The following table gives 6 crystals that contain oxygen together with their volume per atom and band gap, as obtained from revPBE+D3 calculations run in GPAW 26.7.0. The mean atomic mass was not obtained from the calculations but simply worked out from each formula. The band gaps here come from revPBE+D3, which usually gives values smaller than measured ones.

| crystal | structure | volume per atom (Å³) | mean atomic mass (u) | band gap (eV) |
|---|---|---|---|---|
| ZnSnO2 | P4mm | 16.532 | 54.02 | 1.318 |
| Mg2SiGeO6 | R3 | 9.510 | 24.53 | 4.535 |
| MgZnCdO3 | P3m1 | 13.724 | 41.68 | 0.617 |
| Lu2O3 | P-3m1 | 12.979 | 79.59 | 3.801 |
| MgSnO2 | P4mm | 16.881 | 43.75 | 1.417 |
| MgGeO3 | R-3 | 9.992 | 28.99 | 3.801 |

As a rule, though not without exceptions, the crystals whose volume per atom is larger have a smaller band gap. Look at MgSnO2 and MgZnCdO3 to see that the rule is not strict: MgSnO2 has a larger volume per atom (16.881 Å³ against 13.724 Å³), but a larger band gap (1.417 eV against 0.617 eV). The volume per atom ranges from 9.510 Å³ for Mg2SiGeO6 up to 16.881 Å³ for MgSnO2.